Using rev-vdW-DF2 in VASP 6.6.1, we calculated the maximum gap near the Fermi level and maximum atomic spin moment of 19 point defects in crystals that contain oxygen, which the table below summarizes. The crystal structures had been relaxed with PBEsol before these calculations.

```json
[
  {"crystal": "ScZnInO4", "crystal structure": "R3m", "defect": "Zn vacancy, cell of 48 atoms", "max. gap near the Fermi level (eV)": 1.99, "max. spin moment of an atom (μB)": 0.24},
  {"crystal": "Sr2NiMoO6", "crystal structure": "I4/m", "defect": "In-doped, cell of 40 atoms", "max. gap near the Fermi level (eV)": 0.45, "max. spin moment of an atom (μB)": 1.44},
  {"crystal": "GeSn3O8", "crystal structure": "Cmmm", "defect": "Sn vacancy (site 2 of 2), cell of 23 atoms", "max. gap near the Fermi level (eV)": 1.30, "max. spin moment of an atom (μB)": 0.47},
  {"crystal": "Zr3HfO8", "crystal structure": "P-4m2", "defect": "Hf vacancy, cell of 47 atoms", "max. gap near the Fermi level (eV)": 3.43, "max. spin moment of an atom (μB)": 0.54},
  {"crystal": "TiMnO3", "crystal structure": "R3c", "defect": "Ag-doped, cell of 40 atoms", "max. gap near the Fermi level (eV)": 0.61, "max. spin moment of an atom (μB)": 4.15},
  {"crystal": "NbVO5", "crystal structure": "Cc", "defect": "V vacancy, cell of 27 atoms", "max. gap near the Fermi level (eV)": 0.88, "max. spin moment of an atom (μB)": 1.17},
  {"crystal": "MgSiO3", "crystal structure": "C2/m", "defect": "16.7% Al", "max. gap near the Fermi level (eV)": 4.65, "max. spin moment of an atom (μB)": 0.35},
  {"crystal": "TiSiO4", "crystal structure": "C2", "defect": "12.5% N", "max. gap near the Fermi level (eV)": 2.48, "max. spin moment of an atom (μB)": 0.52},
  {"crystal": "GaIn3O6", "crystal structure": "R3", "defect": "F interstitial, cell of 41 atoms", "max. gap near the Fermi level (eV)": 1.28, "max. spin moment of an atom (μB)": 0.13},
  {"crystal": "HfO2", "crystal structure": "P2_1/c", "defect": "Cu-doped, cell of 24 atoms", "max. gap near the Fermi level (eV)": 3.62, "max. spin moment of an atom (μB)": 0.37},
  {"crystal": "SrO2", "crystal structure": "Cmcm", "defect": "Sc-doped, cell of 48 atoms", "max. gap near the Fermi level (eV)": 2.02, "max. spin moment of an atom (μB)": 0.51},
  {"crystal": "BaZrO3", "crystal structure": "cubic perovskite", "defect": "16.7% N", "max. gap near the Fermi level (eV)": 1.85, "max. spin moment of an atom (μB)": 0.52},
  {"crystal": "MgZnO2", "crystal structure": "P-4m2", "defect": "Zn vacancy, cell of 31 atoms", "max. gap near the Fermi level (eV)": 2.18, "max. spin moment of an atom (μB)": 0.26},
  {"crystal": "Si2N2O", "crystal structure": "Cmc2_1", "defect": "H interstitial, cell of 41 atoms", "max. gap near the Fermi level (eV)": 2.48, "max. spin moment of an atom (μB)": 0.36},
  {"crystal": "Sc2Ge2O7", "crystal structure": "C2/m", "defect": "Bi-doped, cell of 33 atoms", "max. gap near the Fermi level (eV)": 2.43, "max. spin moment of an atom (μB)": 0.20},
  {"crystal": "NaScO2", "crystal structure": "R-3m", "defect": "Sc vacancy, cell of 27 atoms", "max. gap near the Fermi level (eV)": 4.27, "max. spin moment of an atom (μB)": 0.30},
  {"crystal": "SiO2", "crystal structure": "C2", "defect": "Si vacancy (site 1 of 2), cell of 35 atoms", "max. gap near the Fermi level (eV)": 3.48, "max. spin moment of an atom (μB)": 0.55},
  {"crystal": "TeSO6", "crystal structure": "R-3", "defect": "Nb-doped, cell of 32 atoms", "max. gap near the Fermi level (eV)": 1.53, "max. spin moment of an atom (μB)": 0.06},
  {"crystal": "LaSc2RuO6", "crystal structure": "R3", "defect": "25% Zr", "max. gap near the Fermi level (eV)": 1.54, "max. spin moment of an atom (μB)": 0.53}
]
```

MgSiO3 with 16.7% Al has the largest maximum gap near the Fermi level in the table, and In-doped Sr2NiMoO6 has the smallest maximum gap near the Fermi level. Ordering the crystals by maximum atomic spin moment does not produce a recognizable trend in the maximum gap near the Fermi level. The Hf vacancy in Zr3HfO8 and LaSc2RuO6 with 25% Zr have nearly the same maximum atomic spin moment (0.54 μB and 0.53 μB) but clearly different values of the maximum gap near the Fermi level (3.43 eV and 1.54 eV).